Lattice parameter c, volume per atom and bulk modulus of crystals of space group Amm2 that contain phosphorus

We calculated the lattice parameter c, volume per atom and bulk modulus of 11 crystals of space group Amm2 that contain phosphorus with GFN1-xTB. The calculations were run in tblite. The results are in the table.

| crystal | c (Å) | volume per atom (Å³) | bulk modulus (GPa) |
|---|---|---|---|
| B8SbAsP6 | 9.3010 | 12.61 | 153.73 |
| B4SbP3 | 9.4430 | 13.10 | 148.51 |
| Al4SbP3 | 11.2397 | 22.07 | 71.51 |
| Al4AsP3 | 11.1018 | 21.45 | 69.75 |
| Al8As5P3 | 11.1208 | 21.51 | 68.71 |
| AlGa3SbP3 | 11.4298 | 23.35 | 67.43 |
| Ga4SbP3 | 11.5256 | 23.93 | 65.45 |
| In4AsP3 | 11.9841 | 26.91 | 63.66 |
| Al2Ga2AsP3 | 11.1863 | 22.03 | 60.40 |
| In8As5P3 | 12.0806 | 27.46 | 58.08 |
| Al12SbAsP10 | 11.1414 | 21.67 | 57.54 |

B8SbAsP6 has the highest bulk modulus in the table, at 153.73 GPa. Al12SbAsP10 has the lowest bulk modulus, at 57.54 GPa. There is a trend in the table. Crystals with a higher bulk modulus tend to have a smaller lattice parameter c. Ga4SbP3 does not fit the trend when compared with Al12SbAsP10. It has the higher bulk modulus of the two (65.45 GPa and 57.54 GPa). However, its lattice parameter c is larger (11.5256 Å and 11.1414 Å). We can follow one element down its group: B4SbP3 148.51 GPa, Al4SbP3 71.51 GPa, Ga4SbP3 65.45 GPa. The bulk modulus drops from each crystal to the next. Of the crystals in the table, 6 contain aluminium. On average, their bulk modulus is 65.89 GPa. For the remaining ones it is 97.89 GPa.